In the following table, 14 crystals that contain zirconium are compared by their effective hole mass, mean nearest-neighbour distance, formation energy and band gap. These values come from calculations with r2SCAN+D3(BJ)-ATM in the unnamed code.

```
crystal,structure,hole mass (mₑ),mean nearest-neighbour distance (Å),formation energy (eV/atom),band gap (eV)
ZrHf3O8,P1,1.921,2.0600,-3.802,4.7
Zr3HfO8,P1,1.925,2.0642,-3.777,4.5
SrCaZr2O6,Cmmm,1.279,2.1747,-3.582,3.8
NaLaZr2O6,Amm2,1.467,2.1328,-3.459,3.9
BaZrAl2O6,R32,1.068,1.9914,-3.196,3.5
ZrHfTiGeO8,I-4,1.820,1.9227,-3.124,2.6
Zr2SO3,Pmn2_1,1.247,2.2411,-3.075,1.4
ZrHfGe2O8,Cm,2.850,1.8585,-2.713,4.6
ZrSi2GeO8,Pm,1.680,1.8307,-2.713,2.1
Zr4S5O3,Pm,0.671,2.2826,-2.392,1.0
Zr3Se4S2,C2/m,0.614,2.6183,-1.680,0.8
Zr2TiZn3N6,P31m,0.496,2.0070,-1.116,2.0
ZrPtSe2S2,P2/m,0.590,2.4907,-1.027,0.7
Zr2AuIrSn2,R3m,0.467,2.7134,-0.859,1.3
```

- Among these crystals, the formation energy is highest for Zr2AuIrSn2 (-0.859 eV/atom) and lowest for ZrHf3O8 (-3.802 eV/atom).
- The formation energy and the band gap tend to move in opposite directions, so a higher formation energy usually comes with a smaller band gap.
- ZrHfGe2O8 and BaZrAl2O6 go against this tendency. ZrHfGe2O8 has the higher formation energy of the two (-2.713 eV/atom against -3.196 eV/atom), but its band gap (4.6 eV) is larger than that of BaZrAl2O6 (3.5 eV).
- For the crystals that contain oxygen, 10 in total, the mean formation energy is -3.183 eV/atom. For the rest it is -1.171 eV/atom.

The calculations describe the crystals as they would be, but they do not show whether all of them can be made. Some exist only on paper.